This memo reports mean nearest-neighbour distance, band gap and density for 13 crystals of space group C2. All values come from PBE calculations in VASP 6.6.1.

| crystal | mean nearest-neighbour distance (Å) | band gap (eV) | density (g/cm³) |
|---|---|---|---|
| Si2TeO3 | 1.78 | 2.7 | 3.2 |
| K6TaNbO16 | 1.86 | 2.9 | 3.3 |
| Mg2SiSnN4 | 1.91 | 2.1 | 4.2 |
| LiGaAs2O7 | 1.76 | 2.5 | 4.3 |
| Al2In2SbAs2P | 2.51 | 0.5 | 4.5 |
| AlIn7As2P6 | 2.54 | 0.4 | 4.6 |
| Al3Ga3In2As6N2 | 2.23 | 0.0 | 4.9 |
| CdSi2SnO7 | 1.73 | 2.6 | 4.9 |
| AlGa5Sb4As2 | 2.57 | 0.0 | 5.0 |
| GaHgTeSe | 2.60 | 1.0 | 5.1 |
| ZnHg2Se3 | 2.52 | 1.0 | 7.1 |
| ZrTa2Si4Ge2 | 2.65 | 0.0 | 8.3 |
| ScTaGe3Pb | 2.78 | 0.0 | 9.4 |

In general, where the mean nearest-neighbour distance is larger, the band gap is smaller. Compare GaHgTeSe and Al3Ga3In2As6N2. The mean nearest-neighbour distance of GaHgTeSe is larger, 2.60 Å against 2.23 Å, yet its band gap of 1.0 eV is larger than the 0.0 eV of Al3Ga3In2As6N2. The mean band gap is 2.7 eV over the 4 crystals that contain oxygen and 0.6 eV over the others.